## Table of formation energy and degree of spin polarisation near the Fermi level for crystals that contain oxygen

VASP 6.6.1 was used to calculate the formation energy and degree of spin polarisation near the Fermi level of 16 crystals that contain oxygen with r2SCAN, and the results were entered in the table.

```
crystal        structure  formation energy (eV/atom)  degree of spin polarisation (%)
VFeO3                R3c                       -2.12                             11.6
FePbO2              Cmcm                       -1.08                             22.5
MnPbO2              Cmcm                       -1.42                             25.5
Ba2MnCu2Se2O2     I4/mmm                       -1.69                             27.1
LuFe2BiO6         P4/mmm                       -1.79                             54.8
Ba2NbFeO6         P4/mmm                       -2.86                             55.3
NbFePb2O6         P4/mmm                       -1.97                             61.9
SrMnInO4            I4mm                       -2.14                             72.1
Zn3Cu2O5            Imm2                       -1.19                             89.5
CdCoO2            P4/mmm                       -0.99                             90.0
KRu2BiO6            Imm2                       -1.28                             99.2
CoO            rock salt                       -0.96                             99.4
LaTiAl2O6          P-3m1                       -3.18                            100.0
CoWPb2O6           Fm-3m                       -1.69                            100.0
VAg2PbO4           P-6m2                       -0.96                            100.0
Y3MnO6             P-62m                       -3.20                            100.0
```

Sorting the crystals by degree of spin polarisation near the Fermi level left their values of formation energy without any clear pattern. For LuFe2BiO6 the degree of spin polarisation near the Fermi level came to 54.8 % and for Ba2NbFeO6 to 55.3 %, almost the same, yet the formation energy was -1.79 eV/atom for LuFe2BiO6 and -2.86 eV/atom for Ba2NbFeO6. For the 5 crystals that contain iron, the mean degree of spin polarisation near the Fermi level came to 41.2 %. The remaining crystals averaged 82.1 %.